## Crystals that contain oxygen: birefringence and minimum direct gap

Using Quantum ESPRESSO 7.5 with PBE, we computed the birefringence and minimum direct gap of 8 crystals that contain oxygen. The table summarizes the results. Structural relaxation was done separately, with PBEsol. No calculation is needed for the mean atomic mass, which the formula fixes.

| crystal | birefringence, extraordinary less ordinary index | minimum direct gap (eV) | mean atomic mass (u) |
|---|---|---|---|
| CO2 (P4_12_12) | 0.0055 | 6.8 | 15 |
| MgHfO3 (cubic perovskite) | 0.0000 | 1.2 | 50 |
| SrHfO3 (P4mm) | -0.0024 | 4.1 | 63 |
| ZnBe3O4 (I-42m) | -0.0054 | 4.5 | 20 |
| SrTiO3 (P4mm) | -0.0305 | 2.3 | 37 |
| LiNbO3 (R3c) | -0.0371 | 3.5 | 30 |
| ZrO2 (I4_1/amd) | -0.0478 | 4.2 | 41 |
| ScAl3O6 (P-3m1) | -0.0756 | 4.4 | 22 |

Within this set, birefringence and minimum direct gap appear unrelated. The highest birefringence in the table belongs to CO2 (0.0055), the lowest to ScAl3O6 (-0.0756).